The table below lists the work function and density of states near the Fermi level I have calculated so far for 6 films that contain carbon, using HSE06 in VASP 6.6.1. For the structures I used geometries previously relaxed with r2SCAN.

\begin{tabular}{lrrrr}
\hline
crystal & crystal structure & film & work function (eV) & DOS within 0.2 eV of the Fermi level (states/eV per atom) \\
\hline
Hf2NbC3(001) & I4/mmm & 20.4 Å & 3.5 & 0.2 \\
Ta2NbC3(10-10) & P-3m1 & 10.9 Å & 4.2 & 0.2 \\
TiTaCN(11-20) & R3m & 6.1 Å & 3.8 & 0.3 \\
TiMoC2(10-10) & R-3m & 3.5 Å & 3.8 & 0.3 \\
Hf4CN(010) & Cmmm & 15.1 Å & 3.5 & 0.4 \\
TaNbC(11-20) & P3m1 & 4.7 Å & 3.4 & 0.5 \\
\hline
\end{tabular}

I see a general tendency for a higher density of states near the Fermi level to go with a smaller work function. The trend fails for TiTaCN(11-20) and Hf2NbC3(001). TiTaCN(11-20) leads in density of states near the Fermi level, 0.3 states/eV per atom to 0.2 states/eV per atom, and yet its work function of 3.8 eV is larger than the 3.5 eV of Hf2NbC3(001).